## Screening crystals that contain tantalum by shear modulus, volume per atom and longitudinal speed of sound

This screening covered 9 crystals that contain tantalum. Their shear modulus, volume per atom and longitudinal speed of sound were computed with PET-MAD-S 1.6 in UPET 0.3.1 and are collected in the table.

```
crystal           shear modulus (GPa)  volume per atom (Å³)  longitudinal speed of sound (km/s)
TaNbN2 (Pc)                    222.79                10.842                                7.04
Ta2Nb2WC5 (R-3m)               136.02                11.040                                6.05
TaSi4C5 (Imm2)                 126.33                11.067                                8.41
TiTa3C3 (R3m)                  136.23                12.010                                5.82
SrTaNO2 (C2/m)                 104.84                13.182                                6.19
TaW2SiGe5 (Cm)                 137.11                15.088                                5.51
TaW3 (P2/m)                    104.81                16.385                                4.35
Ta3Nb3Al2 (Pmm2)                59.79                17.460                                4.69
TaNb3 (Fm-3m)                   16.99                18.224                                3.58
```

TaNbN2 and TaNb3 mark the lower and upper limits of the volume per atom, with 10.842 Å³ and 18.224 Å³ respectively. Sorting the table by longitudinal speed of sound shows the volume per atom mostly decreasing as the longitudinal speed of sound increases.

Compare TaSi4C5 and TaNbN2. The longitudinal speed of sound of TaSi4C5 (8.41 km/s) is higher than that of TaNbN2 (7.04 km/s), but the volume per atom of TaSi4C5 (11.067 Å³) is larger than that of TaNbN2 (10.842 Å³). Averaged over the 3 crystals that contain carbon, the volume per atom is 11.372 Å³. For the remaining crystals the mean is 15.197 Å³.